For 8 oxygen interstitials the maximum shift of a host atom and defect formation energy were computed with r2SCAN, using the unnamed plane-wave code, and the results are listed below.

\begin{tabular}{lrrrr}
\hline
crystal & crystal structure & defect & max. shift of a host atom (Å) & defect formation energy (eV) \\
\hline
SnO2 & P4\_2/mnm & O interstitial, cell of 25 atoms & 0.72 & 2.6 \\
Ga3PO7 & R3m & O interstitial, cell of 34 atoms & 0.66 & 2.3 \\
ThSiO4 & I4\_1/amd & O interstitial, cell of 37 atoms & 0.51 & 1.6 \\
MgO & wurtzite & O interstitial, cell of 37 atoms & 0.77 & 1.5 \\
Co9Ge4B2 & I-42m & O interstitial, cell of 31 atoms & 0.32 & 0.7 \\
Ag & fcc & O interstitial, cell of 28 atoms & 0.18 & 0.3 \\
MgTe & NiAs type & O interstitial, cell of 49 atoms & 0.85 & -1.6 \\
Si8Ge3Sn & Cm & O interstitial, cell of 25 atoms & 0.38 & -2.7 \\
\hline
\end{tabular}

The defect formation energy does not say much about the maximum shift of a host atom here. The two do not follow any clear pattern. Of all the entries, the O interstitial in MgTe comes out with the largest maximum shift of a host atom (0.85 Å) and the O interstitial in Ag with the smallest (0.18 Å). The 4 crystals that contain oxygen have a mean maximum shift of a host atom of 0.67 Å, while the rest average 0.43 Å. Atoms are exchanged with the pure elements in these defect energies, and all defects are neutral.